Using the unnamed code, we computed the maximum atomic spin moments of 9 crystals that contain cobalt at the HSE06 level. The results are listed in the table. Structural relaxation had been carried out separately with r2SCAN before the properties were computed. The mean atomic mass is included for reference and is fixed by the formula, independent of the calculations.

| crystal | structure | max. spin moment of an atom (μB) | mean atomic mass (u) |
|---|---|---|---|
| TiCoF6 | Fm-3m | 2.698 | 27.60 |
| CsLiCoF4 | P4/mmm | 2.592 | 39.25 |
| Al2CoO4 | spinel | 2.506 | 25.27 |
| AlCo2Si | P2_1 | 0.821 | 43.23 |
| FeCoRuGe | P3m1 | 3.449 | 72.12 |
| Fe2CoO4 | spinel | 4.069 | 33.52 |
| Ca2Co2O5 | Pbam | 1.752 | 30.89 |
| BaSrCo6O8 | Immm | 2.615 | 44.16 |
| Li4Co3OF8 | Cm | 2.664 | 23.28 |

Within this set, the mean atomic mass and the maximum atomic spin moment show no clear relation to each other. Values of the maximum atomic spin moment span the interval between 0.821 μB, found for AlCo2Si, and 4.069 μB, found for Fe2CoO4.